Below are calculated values for 12 point defects in crystals that contain aluminium. The table gives the substitution energy and change in volume per atom, computed with r2SCAN in VASP.

| crystal | crystal structure | defect | substitution energy (eV) | change in volume (%) |
|---|---|---|---|---|
| AlInCdO4 | Imma | P-doped, cell of 28 atoms | 6.637 | 4.00 |
| SrAl2Si2 | P-3m1 | Ga-doped, cell of 30 atoms | 0.247 | -0.10 |
| AlInO3 | P6_3/mmc | P-doped, cell of 30 atoms | 7.757 | 5.17 |
| YAl3 | P6_3/mmc | Si-doped, cell of 24 atoms | -0.035 | -1.04 |
| Sc4AlN5 | I4/m | Ti-doped, cell of 30 atoms | 0.427 | -1.53 |
| AlSb | Pa-3 | Cd-doped, cell of 32 atoms | 0.382 | 0.47 |
| AlN | rock salt | B-doped, cell of 32 atoms | 3.589 | 0.54 |
| Al2Cu | antifluorite | Sn-doped, cell of 24 atoms | 0.602 | 1.95 |
| AlIn3PN3 | P3m1 | Pb-doped, cell of 32 atoms | 2.322 | 1.58 |
| Al3CoCuIr | P4mm | Ga-doped, cell of 24 atoms | 0.872 | 0.19 |
| GaAlAs2 | P2/m | Ge-doped, cell of 32 atoms | 1.126 | 0.02 |
| Al2Ru | Fddd | Zn-doped, cell of 24 atoms | 1.264 | -0.08 |

Of all crystals in the table, P-doped AlInO3 has the largest change in volume per atom and Ti-doped Sc4AlN5 the smallest. Crystals with a higher substitution energy mostly have a larger change in volume per atom as well. Zn-doped Al2Ru and Cd-doped AlSb break the tendency. With 1.264 eV, Zn-doped Al2Ru has a higher substitution energy than Cd-doped AlSb, which has 0.382 eV. Yet the change in volume per atom of Zn-doped Al2Ru, -0.08 %, is smaller than that of Cd-doped AlSb, 0.47 %. Ti-doped Sc4AlN5 and Ga-doped SrAl2Si2 also break the trend. Ti-doped Sc4AlN5 has the higher substitution energy (0.427 eV against 0.247 eV), but its change in volume per atom is smaller (-1.53 % against -0.10 %).